# Maximum gap near the Fermi level and substitution energy across sulfur-doped crystals

The following table collects calculated values of the maximum gap near the Fermi level and substitution energy for 16 sulfur-doped crystals. Each value was obtained with PBEsol, as implemented in VASP 6.6.1.

```json
[
  {"crystal": "AgI", "crystal structure": "I4/mmm", "defect": "S-doped, −0.8% biaxial strain in the (001) plane, cell of 32 atoms", "max. gap near the Fermi level (eV)": 0.254, "substitution energy (eV)": 1.07},
  {"crystal": "Cu4BrCl3", "crystal structure": "P3m1", "defect": "S-doped, cell of 32 atoms", "max. gap near the Fermi level (eV)": 0.593, "substitution energy (eV)": 0.17},
  {"crystal": "Al4Ga4As5P3", "crystal structure": "Pm", "defect": "S-doped, cell of 32 atoms", "max. gap near the Fermi level (eV)": 0.608, "substitution energy (eV)": 0.20},
  {"crystal": "AgCl", "crystal structure": "R-3m", "defect": "S-doped, +2.4% biaxial strain in the (111) plane, cell of 32 atoms", "max. gap near the Fermi level (eV)": 0.622, "substitution energy (eV)": 1.04},
  {"crystal": "Ge3N4", "crystal structure": "Fd-3m", "defect": "S-doped, cell of 28 atoms", "max. gap near the Fermi level (eV)": 0.639, "substitution energy (eV)": 2.49},
  {"crystal": "InAlN2", "crystal structure": "R3m", "defect": "S-doped, cell of 28 atoms", "max. gap near the Fermi level (eV)": 0.701, "substitution energy (eV)": 1.71},
  {"crystal": "Al2AsP", "crystal structure": "R3m", "defect": "S-doped, cell of 28 atoms", "max. gap near the Fermi level (eV)": 1.232, "substitution energy (eV)": 0.25},
  {"crystal": "SrTiO3", "crystal structure": "cubic perovskite", "defect": "S-doped, cell of 40 atoms", "max. gap near the Fermi level (eV)": 1.329, "substitution energy (eV)": 4.72},
  {"crystal": "AlBN2", "crystal structure": "Pm", "defect": "S-doped, cell of 32 atoms", "max. gap near the Fermi level (eV)": 1.381, "substitution energy (eV)": 1.66},
  {"crystal": "Sr3Al2O6", "crystal structure": "I4/mmm", "defect": "S-doped, cell of 44 atoms", "max. gap near the Fermi level (eV)": 1.452, "substitution energy (eV)": 4.65},
  {"crystal": "Zr3GeO8", "crystal structure": "I-42m", "defect": "S-doped, cell of 24 atoms", "max. gap near the Fermi level (eV)": 2.590, "substitution energy (eV)": 4.81},
  {"crystal": "Ba2LaNbO6", "crystal structure": "C2/m", "defect": "S-doped, cell of 40 atoms", "max. gap near the Fermi level (eV)": 2.837, "substitution energy (eV)": 3.05},
  {"crystal": "ZrHfO4", "crystal structure": "Pc", "defect": "S-doped, cell of 24 atoms", "max. gap near the Fermi level (eV)": 3.216, "substitution energy (eV)": 4.72},
  {"crystal": "Si3Bi2O9", "crystal structure": "P6_3/m", "defect": "S-doped, cell of 28 atoms", "max. gap near the Fermi level (eV)": 3.245, "substitution energy (eV)": 3.94},
  {"crystal": "Y2Si2O7", "crystal structure": "P2_1/m", "defect": "S-doped, cell of 44 atoms", "max. gap near the Fermi level (eV)": 4.695, "substitution energy (eV)": 3.77},
  {"crystal": "LiBr", "crystal structure": "rock salt", "defect": "S-doped, cell of 32 atoms", "max. gap near the Fermi level (eV)": 4.734, "substitution energy (eV)": 2.96}
]
```

The substitution energy ranges from 0.17 eV for S-doped Cu4BrCl3 to 4.81 eV for S-doped Zr3GeO8. A larger maximum gap near the Fermi level usually goes together with a higher substitution energy in this table.

The tendency does not hold for S-doped LiBr and S-doped SrTiO3: S-doped LiBr has the larger maximum gap near the Fermi level, 4.734 eV against 1.329 eV, but a lower substitution energy, 2.96 eV against 4.72 eV. Averaged over the 7 crystals that contain oxygen, the substitution energy is 4.24 eV. The remaining crystals average 1.28 eV.